I ran PBE+D3 calculations in CP2K for 7 films that contain bismuth, and the table gives their ionisation energy, electron affinity and minimum direct gap. The crystal structures used here had been relaxed beforehand with PBEsol.

| crystal | crystal structure | film | ionisation energy (eV) | electron affinity (eV) | minimum direct gap (eV) |
|---|---|---|---|---|---|
| BiF3(010) | Pnma | 10.8 Å | 8.529 | 3.95 | 4.607 |
| LaBiSe2O(100) | P4/nmm | 8.2 Å | 4.856 | 4.13 | 0.730 |
| AlGaBi2(11-20) | P3m1 | 11.2 Å | 4.350 | 3.85 | 0.515 |
| Cd2Ge2BiAs3(110) | – | 8 Å, Bi at the surface | 4.290 | 3.91 | 0.675 |
| In3BiSb2(10-10) | – | 12 Å, Bi at the surface | 4.060 | 3.62 | 0.442 |
| Ba2Ag2BiP(11-20) | P-6m2 | 9.4 Å | 3.529 | 2.95 | 0.584 |
| Sr2Bi(100) | I4/mmm | 5.0 Å | 2.163 | 1.90 | 0.446 |

The electron affinity and the ionisation energy tend to move together in this set: crystals with a larger electron affinity usually have a higher ionisation energy. LaBiSe2O(100) does not follow this: its electron affinity is larger than that of BiF3(010) (4.13 eV against 3.95 eV), yet its ionisation energy is lower (4.856 eV against 8.529 eV). The electron affinity hardly differs between BiF3(010) (3.95 eV) and Cd2Ge2BiAs3(110) (3.91 eV), while the ionisation energy does: 8.529 eV against 4.290 eV.